Single layers: mean nearest-neighbour distance and effective electron mass

Calculated with rev-vdW-DF2 in Quantum ESPRESSO, the mean nearest-neighbour distance and effective electron mass of 9 single layers are listed here.

| crystal | mean nearest-neighbour distance (Å) | electron mass (mₑ) |
|---|---|---|
| TlGeF3 | 2.066 | 0.93 |
| AgBiP2Se6 | 2.347 | 0.19 |
| PbBr2 | 3.058 | 0.33 |
| ZrNCl | 2.340 | 0.58 |
| MoTe2 | 2.727 | 0.58 |
| MoS2 | 2.408 | 0.47 |
| MoSe2 | 2.535 | 0.56 |
| ScGe2SbSe5 | 2.753 | 0.38 |
| Bi3SbTe6 | 3.073 | 0.09 |

- The effective electron mass is largest for TlGeF3 and smallest for Bi3SbTe6.
- Crystals with a larger mean nearest-neighbour distance mostly have a smaller effective electron mass.
- MoTe2 and AgBiP2Se6 go against this tendency. The mean nearest-neighbour distance of MoTe2 is 2.727 Å and that of AgBiP2Se6 is 2.347 Å, but the effective electron mass of MoTe2, 0.58 mₑ, is larger than that of AgBiP2Se6, 0.19 mₑ.
- AgBiP2Se6 and ZrNCl have nearly the same mean nearest-neighbour distance, 2.347 Å and 2.340 Å, but clearly different effective electron masses, 0.19 mₑ and 0.58 mₑ.